Worked example: formation energy, mean nearest-neighbour distance and degree of spin polarisation near the Fermi level of crystals of space group P6/mmm that contain cobalt

For this exercise, 8 crystals of space group P6/mmm that contain cobalt were calculated with PBEsol in VASP 6.6.1, and the table gives their formation energy, mean nearest-neighbour distance and degree of spin polarisation near the Fermi level. Unlike the other columns, the mean atomic mass comes straight from the formula and not from the calculations.

| crystal | formation energy (eV/atom) | mean nearest-neighbour distance (Å) | mean atomic mass (u) | degree of spin polarisation (%) |
|---|---|---|---|---|
| ScCo5 | −0.10 | 2.4146 | 56.6 | 74 |
| LuCo5 | −0.10 | 2.4483 | 78.3 | 76 |
| YCo5 | −0.09 | 2.4602 | 63.9 | 76 |
| GdCo5 | −0.06 | 2.4661 | 75.3 | 75 |
| LaMn2Co3 | 0.05 | 2.4848 | 70.9 | 13 |
| LaCo5 | 0.01 | 2.4936 | 72.3 | 79 |
| LuCo3Ag2 | 0.10 | 2.5704 | 94.6 | 55 |
| TmCo3Ag2 | 0.20 | 2.5934 | 93.6 | 24 |

Crystals with a higher formation energy mostly have a larger mean nearest-neighbour distance as well. Not every pair follows this. Although LaMn2Co3 has a higher formation energy than LaCo5 (0.05 eV/atom against 0.01 eV/atom), its mean nearest-neighbour distance is smaller (2.4848 Å against 2.4936 Å). Going down the group, the formation energy rises at each step: ScCo5 −0.10 eV/atom, YCo5 −0.09 eV/atom, LaCo5 0.01 eV/atom.